## Computed lattice parameter c and maximum zone-centre phonon frequency without LO shift across crystals of space group I-42d that contain arsenic

For 8 crystals of space group I-42d that contain arsenic, I calculated lattice parameter c and maximum zone-centre phonon frequency without LO shift with HSE06 in the unnamed plane-wave code, and the table collects them.

```
crystal    c (Å)  max. phonon at Γ, no LO shift (cm⁻¹)
SiPbAs2   8.3071                                 410.2
CdSiAs2  10.9589                                 395.2
ZnGeAs2  11.2158                                 278.6
ZnSnAs2  11.7881                                 235.8
MgSiAs2  10.6896                                 401.8
CaSiAs2   8.3289                                 423.1
SiSnAs2   8.2235                                 405.1
MgGeAs2  11.1095                                 294.6
```

Of all entries, ZnSnAs2 shows the largest lattice parameter c, 11.7881 Å, and SiSnAs2 the smallest, 8.2235 Å. Crystals with a larger lattice parameter c mostly have a lower maximum zone-centre phonon frequency without LO shift, though not in every case. Not every crystal follows the trend. For CaSiAs2 the lattice parameter c is 8.3289 Å, larger than the 8.2235 Å of SiSnAs2, and still its maximum zone-centre phonon frequency without LO shift (423.1 cm⁻¹) is higher than that of SiSnAs2 (405.1 cm⁻¹). The 5 crystals that contain silicon have a mean lattice parameter c of 9.3016 Å, the others one of 11.3711 Å.